A look at formation energy and effective hole mass in crystals of space group Cm

The table below lists the formation energy and effective hole mass of 12 crystals of space group Cm, all calculated with r2SCAN in GPAW.

```
crystal       formation energy (eV/atom)  hole mass (mₑ)
Y2Sc3Al3N8                        -1.637             1.0
Y3AlInN5                          -1.324             0.6
Mg4Te3S                           -1.173             0.6
Sc3Al2InN6                        -1.436             0.4
MgCd2HgTe2S2                      -0.704             0.3
Cd5Te3Se2                         -0.631             0.2
Al5InSb5As                        -0.311             0.2
In4AsP3                           -0.379             0.2
In5AsP4                           -0.387             0.2
Al2GaIn2Sb5                       -0.254             0.1
AlIn4As4P                         -0.440             0.1
AlGa2In3As6                       -0.434             0.1
```

Of all the crystals here, Al2GaIn2Sb5 has the highest formation energy (-0.254 eV/atom) and Y2Sc3Al3N8 the lowest (-1.637 eV/atom). There is a clear tendency here for a larger effective hole mass to come with a lower formation energy. The trend does not hold for Al5InSb5As and AlIn4As4P. With 0.2 mₑ against 0.1 mₑ, Al5InSb5As is the one whose effective hole mass is larger, but its formation energy is higher (-0.311 eV/atom against -0.440 eV/atom). The same thing happens with In4AsP3 and AlGa2In3As6. With 0.2 mₑ, In4AsP3 has the larger effective hole mass of the two (AlGa2In3As6 has 0.1 mₑ), and still its formation energy is higher, at -0.379 eV/atom against -0.434 eV/atom for AlGa2In3As6. Averaged over the 3 crystals that contain nitrogen, the formation energy is -1.466 eV/atom. Averaged over all the others, it is -0.524 eV/atom.